For 10 point defects in crystals that contain nickel, the change in volume per atom and distance to the site's neighbours were computed with PET-OMat-S in UPET, and the results appear in the table.

```
crystal      crystal structure                      defect  change in volume (%)  mean distance to neighbours (Å)
Fe5Co2NiPt2             P4/mmm                      10% Ag                   2.2                            2.720
Al4Ni3Pt                    R3                    6.25% Ga                   0.1                            2.715
AlCo2Ni                 I4/mmm                      20% Cd                   3.3                            2.614
FeCo2Ni                 P4/mmm                    12.5% Au                   2.2                            2.588
Ni2Ge                 P6_3/mmc  Ga-doped, cell of 36 atoms                   0.0                            2.550
ZrNi5                    F-43m                      20% Pd                   7.8                            2.465
Al6CoNi                  P-6m2                    4.17% Zn                  -0.3                            2.450
Co3Ni2Si10                C2/m  Zn-doped, cell of 45 atoms                   0.5                            2.430
HfNi2Si2                I4/mmm  Ag-doped, cell of 25 atoms                   2.5                            2.416
NiB                       Cmcm                    12.5% Cu                   1.5                            2.210
```

There was no obvious pattern connecting the change in volume per atom to the distance to the site's neighbours in this set. No crystal in the table exceeded the distance to the site's neighbours of Fe5Co2NiPt2 with 10% Ag, which came to 2.720 Å, and none fell below the 2.210 Å of NiB with 12.5% Cu.